## Table of Fermi velocity and volume per atom for crystals that contain nickel

Calculations with optB86b-vdW in VASP 6.6.1 give the Fermi velocity and volume per atom of the 12 crystals that contain nickel listed below.

\begin{tabular}{lrr}
\hline
crystal & mean Fermi velocity (×10⁵ m/s) & volume per atom (Å³) \\
\hline
NiPd2Sn (P4/mmm) & 1.714 & 15.021 \\
VNi2Si (Heusler) & 2.739 & 11.430 \\
TaAl2Ni (I-4m2) & 3.227 & 14.610 \\
NiRu (R-3m) & 3.712 & 12.268 \\
ZnNi (CsCl type) & 4.821 & 11.801 \\
AlNiCu2 (P4/mmm) & 5.693 & 11.816 \\
NiSi (Pmmn) & 5.869 & 11.600 \\
NiPdSiGe (Pmm2) & 6.206 & 13.892 \\
NiSi (CsCl type) & 6.818 & 11.300 \\
AlNi (CsCl type) & 7.458 & 11.917 \\
ZnGa2Ni (P-3m1) & 7.778 & 15.959 \\
Zn2NiPd (Pmmm) & 8.084 & 12.969 \\
\hline
\end{tabular}

- No clear connection between the Fermi velocity and the volume per atom appears among these crystals.
- Of all entries, Zn2NiPd shows the highest Fermi velocity and NiPd2Sn the lowest Fermi velocity.
- Averaged over the 3 crystals that contain zinc, the Fermi velocity is 6.894 ×10⁵ m/s. For the remaining crystals it is 4.826 ×10⁵ m/s.